Effective electron mass and volume per atom across crystals that contain aluminium

For 7 crystals that contain aluminium, I ran PW91 calculations in VASP 6.6.1 and collected the effective electron mass and volume per atom in the table below.

| crystal | structure | electron mass (mₑ) | volume per atom (Å³) |
|---|---|---|---|
| SrAl2B2O7 | R32 | 0.542 | 14.264 |
| SrAl2B2S7 | R32 | 0.945 | 27.129 |
| AlGa2As3 | I-4m2 | 0.042 | 23.653 |
| SrAl2B2Se7 | R32 | 0.733 | 31.876 |
| YAlAsP | Pmm2 | 0.432 | 27.061 |
| ScAlO3 | C2/c | 2.622 | 9.682 |
| LaYAl2O6 | P4/mmm | 0.535 | 10.630 |

There is no clear trend between the volume per atom and the effective electron mass here. For SrAl2B2O7 14.264 Å³, SrAl2B2S7 27.129 Å³, SrAl2B2Se7 31.876 Å³, where only one element moves down the group, the volume per atom goes up each time. The volume per atom ranges from 9.682 Å³ for ScAlO3 up to 31.876 Å³ for SrAl2B2Se7.